Below are outward shift of the neighbours and maximum shift of a host atom of 15 point defects in crystals that contain copper. They come from PET-OMat-S calculations run in UPET.

```
crystal      crystal structure                                                       defect  mean outward shift of neighbours (Å)  max. shift of a host atom (Å)
FeCu2Se2S                 P3m1                   Se vacancy (site 2 of 4), cell of 35 atoms                                -0.616                            1.2
Al4InCuS8                  R3m                   S vacancy (next to 4 Al), cell of 27 atoms                                -0.006                            0.4
Mg3Cu2As2Te             P4/mmm                   Mg vacancy (6-fold site), cell of 31 atoms                                 0.035                            0.2
Cu2SeS                    P3m1                    S vacancy (site 2 of 3), cell of 35 atoms                                 0.284                            0.6
CoCu5                     R-3m                          Cu-on-Co antisite, cell of 24 atoms                                 0.022                            0.0
ScIn2Cu3O6                C2/m                                 In vacancy, cell of 35 atoms                                 0.248                            0.3
CuP2                    P2_1/c                           P-on-Cu antisite, cell of 24 atoms                                 0.113                            0.3
Al8Cu2PtRu                C222  Pt-on-Cu antisite (next to 8 Al and 2 Ru), cell of 36 atoms                                 0.025                            0.1
ZrCu4Ag                  F-43m                          Zr-on-Cu antisite, cell of 24 atoms                                 0.072                            0.1
Al2CuAg2                  Immm                                 Cu vacancy, cell of 34 atoms                                -0.002                            0.1
ScInCu2O4                P-3m1                                 Cu vacancy, cell of 31 atoms                                 0.083                            0.1
YCu3Te3                    R-3                                  Y vacancy, cell of 27 atoms                                -0.017                            0.3
Li2CuS2                  P-4m2                                 Cu vacancy, cell of 29 atoms                                 0.302                            0.4
CrCuS2                     R3m                                 Cu vacancy, cell of 27 atoms                                 0.014                            0.1
SrCaCu2P2                P-3m1                          Ca-on-Cu antisite, cell of 24 atoms                                 0.118                            0.3
```

Knowing the maximum shift of a host atom of a crystal here says little about its outward shift of the neighbours. The outward shift of the neighbours ranges from -0.616 Å for the Se vacancy in FeCu2Se2S to 0.302 Å for the Cu vacancy in Li2CuS2.